The minimum direct gaps given here for 9 crystals of space group I-4m2 that contain phosphorus are calculated values (G0W0@PBE, VASP). The structures used in these calculations had previously been relaxed with PBE. The mean atomic mass is not a calculated result but follows directly from the chemical formula.

```
crystal    minimum direct gap (eV)  mean atomic mass (u)
AlIn2SbP2                      0.8                    73
Ga3As2P                        1.4                    65
AlGa2SbP2                      1.1                    58
AlIn2P3                        1.8                    58
AlGa2As2P                      1.9                    58
Al2GaAs2P                      2.1                    51
Al3As2P                        2.5                    44
AlGa2P3                        2.5                    43
Al3AsP2                        2.6                    36
```

With some exceptions, the crystals with a larger minimum direct gap are those with a lower mean atomic mass. One deviation concerns Ga3As2P and AlGa2SbP2: with 1.4 eV against 1.1 eV, Ga3As2P has the larger minimum direct gap, yet its mean atomic mass, 65 u, is higher than the 58 u of AlGa2SbP2. Grouping the table by whether the crystals contain arsenic gives a mean minimum direct gap of 2.1 eV for those 5 crystals and 1.6 eV for the others.